Calculations with PBEsol in the unnamed plane-wave code gave the maximum atomic spin moment and density of states near the Fermi level of 15 crystals that contain lead, which are listed in the table.

| crystal | max. spin moment of an atom (μB) | DOS within 0.2 eV of the Fermi level (states/eV per atom) |
|---|---|---|
| MnPbO2 (Cmcm) | 2.746 | 0.135 |
| VPb2O4 (I4/mmm) | 0.775 | 0.323 |
| V3Mn3Pb2 (Pm) | 2.045 | 0.828 |
| Mn3Ge2Pb (P6/mmm) | 2.022 | 0.479 |
| CoHgPb2O4 (P4/mmm) | 1.215 | 0.534 |
| BaMnPb2 (I4/mmm) | 3.594 | 0.755 |
| Ca2FePbO6 (I4/m) | 2.091 | 0.488 |
| SrRu2PbO6 (I-42m) | 0.785 | 0.584 |
| VPbB2O6 (R-3) | 0.814 | 0.469 |
| VPbO2 (R-3m) | 1.477 | 0.992 |
| FePb (P2_13) | 2.342 | 1.180 |
| FeHgPb2O4 (P4/mmm) | 2.317 | 0.311 |
| TiFePb2O6 (P4/mmm) | 2.488 | 0.177 |
| ZnCoPb2O4 (P4/mmm) | 1.756 | 0.491 |
| VPbO3 (P4mm) | 0.672 | 0.353 |

The density of states near the Fermi level and the maximum atomic spin moment showed no clear relation in this table. BaMnPb2 came out with the largest maximum atomic spin moment (3.594 μB), while VPbO3 had the smallest (0.672 μB). Averaged over the 4 crystals that contain manganese, the maximum atomic spin moment was 2.602 μB. For the remaining crystals the mean was 1.521 μB.